The table below lists the electron affinity, minimum direct gap and ionisation energy of 12 films that contain indium, calculated with LDA in CP2K. The crystal structures had been relaxed beforehand with PBE, a different method from the one used here.

```json
[
  {"crystal": "In2PN(110)", "crystal structure": "–", "film": "8 Å, N at the surface", "electron affinity (eV)": 5.01, "minimum direct gap (eV)": 0.188, "ionisation energy (eV)": 5.19},
  {"crystal": "GaIn3Sb4(010)", "crystal structure": "Cm", "film": "11.6 Å", "electron affinity (eV)": 4.28, "minimum direct gap (eV)": 0.424, "ionisation energy (eV)": 4.70},
  {"crystal": "AlInBi2(11-20)", "crystal structure": "R-3m", "film": "4.3 Å", "electron affinity (eV)": 4.48, "minimum direct gap (eV)": 0.432, "ionisation energy (eV)": 4.66},
  {"crystal": "In5Sb3As2(100)", "crystal structure": "I-4m2", "film": "9.2 Å", "electron affinity (eV)": 4.25, "minimum direct gap (eV)": 0.516, "ionisation energy (eV)": 4.76},
  {"crystal": "Al3Ga2InSb6(100)", "crystal structure": "C2", "film": "20.0 Å", "electron affinity (eV)": 4.29, "minimum direct gap (eV)": 0.641, "ionisation energy (eV)": 4.82},
  {"crystal": "InN(110)", "crystal structure": "zinc blende", "film": "7.1 Å", "electron affinity (eV)": 5.05, "minimum direct gap (eV)": 0.693, "ionisation energy (eV)": 5.65},
  {"crystal": "InSb(110)", "crystal structure": "zinc blende", "film": "7.0 Å", "electron affinity (eV)": 4.50, "minimum direct gap (eV)": 0.730, "ionisation energy (eV)": 4.78},
  {"crystal": "In2O3(0001)", "crystal structure": "R-3c", "film": "4.9 Å", "electron affinity (eV)": 5.04, "minimum direct gap (eV)": 1.066, "ionisation energy (eV)": 6.10},
  {"crystal": "ScInCdO4(11-20)", "crystal structure": "R3m", "film": "8.7 Å", "electron affinity (eV)": 4.55, "minimum direct gap (eV)": 1.338, "ionisation energy (eV)": 5.85},
  {"crystal": "InAgS2(11-20)", "crystal structure": "R-3m", "film": "7.6 Å", "electron affinity (eV)": 4.20, "minimum direct gap (eV)": 2.417, "ionisation energy (eV)": 6.62},
  {"crystal": "ScInO3(100)", "crystal structure": "C2/m", "film": "11.5 Å", "electron affinity (eV)": 4.81, "minimum direct gap (eV)": 2.421, "ionisation energy (eV)": 7.05},
  {"crystal": "Al5InN6(10-10)", "crystal structure": "P31m", "film": "14.4 Å", "electron affinity (eV)": 3.81, "minimum direct gap (eV)": 2.471, "ionisation energy (eV)": 6.28}
]
```

The lowest ionisation energy is obtained for AlInBi2(11-20) (4.66 eV) and the highest ionisation energy for ScInO3(100) (7.05 eV). Where a crystal has a larger minimum direct gap than another, its ionisation energy is in most cases higher as well.

Exceptions exist, such as In5Sb3As2(100) compared with In2PN(110). The minimum direct gap of In5Sb3As2(100) (0.516 eV) is larger than that of In2PN(110) (0.188 eV), but its ionisation energy (4.76 eV) is lower than 5.19 eV. A mean ionisation energy of 4.77 eV is obtained for the 4 crystals that contain antimony, compared with 5.92 eV for the others.